For 14 crystals of space group R-3m that contain oxygen, the transverse speed of sound and Young's modulus given in the table were obtained from PBE calculations performed with VASP 6.6.1.

```
crystal     transverse speed of sound (km/s)  Young's modulus (GPa)
Cu3AgO2                                  1.2                   27.2
Na2Sn2O3                                 2.3                   55.6
KBiO2                                    2.4                   94.2
Cs2Al2S3O                                2.5                   49.9
NaLi6BiO6                                2.5                   71.4
FeO                                      2.9                  140.0
Cs2Al2SO3                                3.0                   88.0
LiAsO2                                   3.2                  117.1
Li2TaCo3O8                               3.3                  165.5
MgZn4O5                                  3.3                  178.0
CsS2O6                                   3.6                  157.7
MgZnO2                                   3.9                  197.6
AlCuO2                                   4.0                  204.6
LiPO2                                    4.3                  139.3
```

The Young's modulus is highest for AlCuO2 (204.6 GPa) and lowest for Cu3AgO2 (27.2 GPa). A higher transverse speed of sound is mostly found in crystals whose Young's modulus is also higher. For MgZn4O5 and LiPO2 the tendency does not hold. With 178.0 GPa, the Young's modulus of MgZn4O5 is higher than the 139.3 GPa of LiPO2, yet its transverse speed of sound, 3.3 km/s, is lower than 4.3 km/s. FeO and LiPO2 are almost equal in Young's modulus, at 140.0 GPa and 139.3 GPa, but their transverse speeds of sound of 2.9 km/s and 4.3 km/s are clearly distinct.